Table of effective hole mass and ionisation energy for sheets that contain chlorine

Using VASP at the r2SCAN+D3(BJ) level, the effective hole mass and ionisation energy were obtained for 7 sheets that contain chlorine. They are listed below.

| crystal | form | hole mass (mₑ) | ionisation energy (eV) |
|---|---|---|---|
| YCl3 | single layer | 2.9 | 8.7 |
| MgCl2 | 4 layers | 7.2 | 8.4 |
| CdCl2 | 2 layers | 1.4 | 8.4 |
| AlCl3 | 4 layers | 1.8 | 8.1 |
| BiClO | single layer | 0.8 | 7.7 |
| ZrNCl | 2 layers | 1.4 | 6.8 |
| GaTeCl | 2 layers | 0.3 | 6.8 |

Of all the entries, MgCl2 has the largest effective hole mass, at 7.2 mₑ. The smallest is that of GaTeCl, at 0.3 mₑ. On the whole, the effective hole mass is larger where the ionisation energy is higher. CdCl2 and AlCl3 go against this: CdCl2 has the higher ionisation energy (8.4 eV against 8.1 eV), yet its effective hole mass is smaller (1.4 mₑ against 1.8 mₑ).